For each of 9 point defects in crystals that contain aluminium, the table gives the maximum gap near the Fermi level, distance to the site's neighbours and change in volume per atom, computed with rev-vdW-DF2 using the CP2K code.

| crystal | crystal structure | defect | max. gap near the Fermi level (eV) | mean distance to neighbours (Å) | change in volume (%) |
|---|---|---|---|---|---|
| Al2AsP | P-4m2 | Ge-doped, cell of 32 atoms | 1.07 | 2.4571 | 0.4 |
| AlHO2 | Cmc2_1 | 12.5% Si, +0.8% biaxial strain in the (010) plane | 4.77 | 1.8380 | 3.9 |
| AlSb | Cmc2_1 | 12.5% Te, +0.5% biaxial strain in the (11-20) plane | 0.72 | 2.7879 | 1.2 |
| AlB3P4 | P-4m2 | 6.25% Se | 0.23 | 2.1738 | 1.3 |
| YSc2AlN4 | C2/m | 12.5% Zr, +1% biaxial strain in the (100) plane | 0.40 | 2.2655 | 0.2 |
| Al3In2As5 | Imm2 | S-doped, cell of 30 atoms | 0.47 | 2.5782 | 0.3 |
| Al4BSbAs4 | Cm | Pb-doped, cell of 30 atoms | 0.23 | 2.8060 | 2.4 |
| LiZrAlPd | F-43m | Mg-doped, cell of 32 atoms | 0.43 | 2.8178 | 1.4 |
| AlAs | zinc blende | Bi-doped, cell of 54 atoms | 1.52 | 2.6618 | 1.3 |

The distance to the site's neighbours spans the range from 1.8380 Å for AlHO2 with 12.5% Si to 2.8178 Å for Mg-doped LiZrAlPd. The maximum gap near the Fermi level and the distance to the site's neighbours show no clear relation to each other here.